Calculations with PET-MAD-S 1.6 in UPET 0.3.1 supply the lattice parameter a and lattice parameter b of the 10 crystals of space group Cmm2 that contain nitrogen gathered in the following table.

| crystal | a (Å) | b (Å) |
|---|---|---|
| AlIn3Sb2N2 | 6.665 | 8.637 |
| AlGa3Sb2N2 | 6.429 | 7.972 |
| AlIn3As2N2 | 7.454 | 7.774 |
| AlIn3P2N2 | 7.376 | 7.634 |
| AlGa3As2N2 | 7.073 | 7.157 |
| AlGa3P2N2 | 6.978 | 7.032 |
| Sc3In5N8 | 7.017 | 7.010 |
| Ga3In5N8 | 6.780 | 6.784 |
| Al3In5N8 | 6.703 | 6.710 |
| In5B3N8 | 6.230 | 6.293 |

Across the table, the lattice parameter a is largest for AlIn3As2N2 (7.454 Å) and smallest for In5B3N8 (6.230 Å). In this table the lattice parameter a and the lattice parameter b show no clear relation. For AlIn3Sb2N2 and Al3In5N8, the lattice parameter a is close (6.665 Å and 6.703 Å), whereas the lattice parameter b is not (8.637 Å and 6.710 Å). In the series AlIn3P2N2 7.376 Å, AlIn3As2N2 7.454 Å, AlIn3Sb2N2 6.665 Å, the lattice parameter a follows no steady direction. Not all of these crystals are necessarily makeable, and calculations of this kind do not settle the question. Some exist only on paper.